Defect formation energy, outward shift of the neighbours and maximum shift of a host atom of nitrogen vacancies in crystals that contain nitrogen

We calculated defect formation energy, outward shift of the neighbours and maximum shift of a host atom for 10 nitrogen vacancies in crystals that contain nitrogen with PBEsol. VASP was used for all runs. The results are listed below.

| crystal | crystal structure | defect | defect formation energy (eV) | mean outward shift of neighbours (Å) | max. shift of a host atom (Å) |
|---|---|---|---|---|---|
| AlInSbN | P3m1 | N vacancy (next to 1 Al), cell of 31 atoms | 0.9 | -0.62 | 0.62 |
| GaIn3N4 | P3m1 | N vacancy (site 3 of 4), cell of 31 atoms | 2.2 | 0.00 | 0.33 |
| NaTaN2 | R-3m | N vacancy, cell of 27 atoms | 3.1 | 0.16 | 0.17 |
| ZrTiN2 | P4/mmm | N vacancy (next to 4 Ti and 2 Zr), cell of 31 atoms | 2.8 | 0.12 | 0.16 |
| ZrNCl | – | N vacancy, sheet, cell of 23 atoms | 3.3 | 0.03 | 0.11 |
| AlGa5N6 | Cm | N vacancy (site 1 of 6), cell of 35 atoms | 4.9 | -0.04 | 0.11 |
| AlGa2N3 | Imm2 | N vacancy (next to 2 Al and 2 Ga), cell of 29 atoms | 4.8 | -0.04 | 0.10 |
| Hf5CN4 | R-3m | N vacancy (site 1 of 2), cell of 29 atoms | 3.5 | 0.06 | 0.08 |
| ZrHfN2 | P-3m1 | N vacancy (next to 6 Hf), cell of 31 atoms | 3.8 | 0.04 | 0.07 |
| Ti5CN4 | R-3m | N vacancy (site 2 of 2), cell of 39 atoms | 2.8 | 0.07 | 0.07 |

The largest outward shift of the neighbours is found for the N vacancy in NaTaN2, with 0.16 Å. The smallest is found for the N vacancy in AlInSbN, with -0.62 Å. In this table the outward shift of the neighbours and the maximum shift of a host atom show no clear relation. Averaged over the 3 crystals that contain aluminium, the outward shift of the neighbours is -0.23 Å. Over the remaining crystals it is 0.07 Å. Defect energies are given for neutral defects. Atoms are exchanged with the pure elements.